Table of basal-plane Drude plasma energy and density of states near the Fermi level for crystals of space group P3m1

Below are the calculated basal-plane Drude plasma energy and density of states near the Fermi level of 13 crystals of space group P3m1. All values come from PBEsol calculations in the unnamed code.

```
crystal    basal-plane Drude plasma energy (eV)  DOS within 0.2 eV of the Fermi level (states/eV per atom)
InAgAuPd                                  6.335                                                        0.3
HfMoCN                                    4.231                                                        0.4
NbAlN2                                    3.258                                                        0.4
NbVCO                                     3.840                                                        0.5
TiMoSi                                    3.809                                                        0.6
TiMoC                                     2.305                                                        0.6
NbWSiC                                    3.769                                                        0.7
HfTaNb2C2                                 3.152                                                        0.7
Ti2AlPt                                   4.191                                                        0.8
AlNiRu                                    3.332                                                        0.9
TiTaC                                     4.344                                                        1.0
VWMoC                                     5.465                                                        1.0
TiAgIrRu                                  4.866                                                        1.3
```

Among these crystals, the density of states near the Fermi level is highest for TiAgIrRu, at 1.3 states/eV per atom, and lowest for InAgAuPd, at 0.3 states/eV per atom. In this table, the basal-plane Drude plasma energy and the density of states near the Fermi level show no clear relation.